This file holds band gap, formation energy and effective electron mass for 8 crystals that contain gallium. The values come from r2SCAN calculations run in GPAW.

```
crystal	structure	band gap (eV)	formation energy (eV/atom)	electron mass (mₑ)
GaInCdS4	P222	2.0	-0.8187	0.217
Ga4TeSeS2	Ama2	0.4	-0.4431	0.459
Ga4InSb5	I-4	0.4	-0.2434	0.021
Mg2GaAgSe2S2	Pmn2_1	2.4	-1.0800	0.208
AlGa2As3	Pm	1.4	-0.5128	0.087
GaInCu2O4	P-3m1	0.8	-1.3568	0.468
NaGaF4	Cmcm	5.8	-2.9351	0.545
Ga4InN5	I-4	1.6	-0.4819	0.136
```

As a rule of thumb, a larger effective electron mass comes with a lower formation energy in this table. Some crystals do not follow it. Compare Ga4TeSeS2 and Mg2GaAgSe2S2. Ga4TeSeS2 has the larger effective electron mass, 0.459 mₑ against 0.208 mₑ. But its formation energy is higher, -0.4431 eV/atom against -1.0800 eV/atom. The effective electron mass is largest for NaGaF4 and smallest for Ga4InSb5. The values are 0.545 mₑ and 0.021 mₑ.